Computed values of density of states near the Fermi level and net spin moment per atom for films with (11-20) faces

This entry records calculated density of states near the Fermi level and net spin moment per atom for 8 films with (11-20) faces. All values were obtained with PBE as implemented in GPAW. All calculations start from geometries relaxed with PBEsol.

| crystal | crystal structure | film | DOS within 0.2 eV of the Fermi level (states/eV per atom) | net moment per atom (μB) |
|---|---|---|---|---|
| CoCu(11-20) | R-3m | 4.9 Å | 0.982 | 0.871 |
| Co2Cu3Ru(11-20) | – | 7 Å, Ru at the surface | 0.998 | 0.817 |
| FePd(11-20) | R-3m | 5.3 Å | 0.807 | 1.639 |
| CoRh(11-20) | R-3m | 6.5 Å | 1.455 | 1.237 |
| CoCu2(11-20) | CdI2 type | 3.7 Å | 0.822 | 0.624 |
| FeCo(11-20) | R-3m | 8.7 Å | 1.208 | 2.097 |
| CoAg(11-20) | – | 8 Å, Ag at the surface | 1.029 | 0.836 |
| Fe2TeSe(11-20) | P-6m2 | 3.9 Å | 1.471 | 0.763 |

For these crystals, knowing the density of states near the Fermi level gives little indication of the net spin moment per atom. Fe2TeSe(11-20) shows the highest density of states near the Fermi level, 1.471 states/eV per atom, whereas FePd(11-20) shows the lowest, 0.807 states/eV per atom. Taking the 3 crystals that contain copper as a group gives a mean density of states near the Fermi level of 0.934 states/eV per atom, compared with 1.194 states/eV per atom for the rest of the table.